**Table of crystals of the CsCl type with their computed density and volume per atom**

For 17 crystals of the CsCl type we calculated the density and volume per atom with optB88-vdW in CP2K 2026.2, and the table collects the results. Unlike the other columns, the mean atomic mass is fixed by the formula alone.

| crystal | density (g/cm³) | volume per atom (Å³) | mean atomic mass (u) |
|---|---|---|---|
| ZnPt | 14.7 | 14.8 | 130.2 |
| TiOs | 13.3 | 14.8 | 119.0 |
| HfZn | 11.2 | 18.0 | 121.9 |
| TiTa | 10.9 | 17.4 | 114.4 |
| YAu | 10.3 | 23.1 | 142.9 |
| TiPd | 8.0 | 16.0 | 77.1 |
| YRh | 7.9 | 20.1 | 95.9 |
| TiMo | 7.6 | 15.7 | 71.9 |
| TiZn | 6.0 | 15.6 | 56.6 |
| AlNi | 5.9 | 12.0 | 42.8 |
| CaPd | 5.6 | 21.7 | 73.2 |
| CsI | 4.5 | 48.2 | 129.9 |
| CsBr | 4.4 | 40.3 | 106.4 |
| YAl | 4.1 | 23.5 | 57.9 |
| CsCl | 3.9 | 35.5 | 84.2 |
| MgSc | 2.5 | 23.2 | 34.6 |
| KBa | 2.2 | 65.1 | 88.2 |

Roughly speaking, the crystals with the higher density are the ones with the smaller volume per atom, though there are exceptions. HfZn and AlNi go against the trend. HfZn has the higher density of the two (11.2 g/cm³ versus 5.9 g/cm³), but its volume per atom of 18.0 Å³ is larger than the 12.0 Å³ we get for AlNi.

Why is HfZn denser than AlNi when its volume per atom is larger? Its atoms are heavier on average (121.9 u against 42.8 u), and density is mean atomic mass over volume per atom. That fully accounts for it. Averaged over the 3 crystals that contain caesium, the volume per atom is 41.3 Å³. Over the remaining crystals it is 21.5 Å³. In the series CsCl 35.5 Å³, CsBr 40.3 Å³, CsI 48.2 Å³ we swap one element for the next one down its group, and each swap raises the volume per atom.